**Crystals of space group I-42m, calculated lattice parameter a and band gap**

For 11 crystals of space group I-42m we have calculated the lattice parameter a and band gap with optB88-vdW, and the runs were done in CP2K. The results are tabulated below. The mean atomic mass is not a calculated result. It follows directly from the formula. Calculations of this kind do not show whether all of these crystals can be made, and some exist only on paper.

```
crystal       a (Å)  mean atomic mass (u)  band gap (eV)
RbAg2PS4       6.75                  57.6            1.0
KAg2PS4        6.72                  51.8            0.9
SrLi2SnS4      6.70                  43.6            2.4
TlCd2AgSe4     6.26                 106.6            0.0
NaAg2PS4       6.22                  49.7            1.4
AlCd2AgSe4     6.16                  84.4            0.7
LiAg2PS4       5.60                  47.7            1.3
HfZnCu2S4      5.50                  62.4            1.2
Cu2ZnSnS4      5.49                  54.9            0.0
SrCaTi2O6      5.47                  31.9            2.1
CsRbHf2Cu2N4   5.34                  75.8            0.4
```

Of the crystals listed, RbAg2PS4 has the largest lattice parameter a, at 6.75 Å, whilst CsRbHf2Cu2N4 has the smallest, at 5.34 Å. In this table there is no clear relation between band gap and lattice parameter a.